Formation energy and mean nearest-neighbour distance for a set of crystals of three elements

This table contains formation energy and mean nearest-neighbour distance of 15 crystals of three elements. The values come from PBE calculations run in the unnamed code. Unlike the other columns, the mean atomic mass does not come from the calculations but from the formula.

| crystal | mean atomic mass (u) | formation energy (eV/atom) | mean nearest-neighbour distance (Å) |
|---|---|---|---|
| LaTiO3 (I4/mcm) | 47 | -3.19 | 2.11 |
| Zr2GeO6 (C2) | 39 | -2.66 | 1.85 |
| Ti2AlN3 (C2/m) | 27 | -1.44 | 2.05 |
| MgZnSe2 (R3m) | 62 | -0.97 | 2.51 |
| Nb4CrN5 (C2/m) | 49 | -0.84 | 2.13 |
| Nb5Mn5Si6 (P31m) | 57 | -0.42 | 2.48 |
| Rb2LiAu3 (P-3m1) | 128 | -0.34 | 3.12 |
| ZnSiP2 (Ama2) | 39 | -0.27 | 2.27 |
| Ga7Sb6As (R3m) | 92 | -0.18 | 2.64 |
| AlCuAg (I4mm) | 66 | -0.11 | 2.62 |
| Fe3Co2Ni (P4/mmm) | 57 | -0.01 | 2.46 |
| Pt4SiGe5 (Imm2) | 117 | -0.01 | 2.40 |
| MnNi2Hg (Heusler) | 93 | 0.11 | 2.63 |
| In2NiAg (F-43m) | 99 | 0.20 | 2.90 |
| Mn6SnBi (P-6m2) | 82 | 0.26 | 2.53 |

The data show a tendency for mean atomic mass to increase with mean nearest-neighbour distance: entries with a larger mean nearest-neighbour distance mostly have a higher mean atomic mass. AlCuAg and Pt4SiGe5 do not follow this tendency. AlCuAg has the larger mean nearest-neighbour distance (2.62 Å against 2.40 Å), but its mean atomic mass is lower (66 u against 117 u). Rb2LiAu3 has the largest mean nearest-neighbour distance, at 3.12 Å. Zr2GeO6 has the smallest, at 1.85 Å.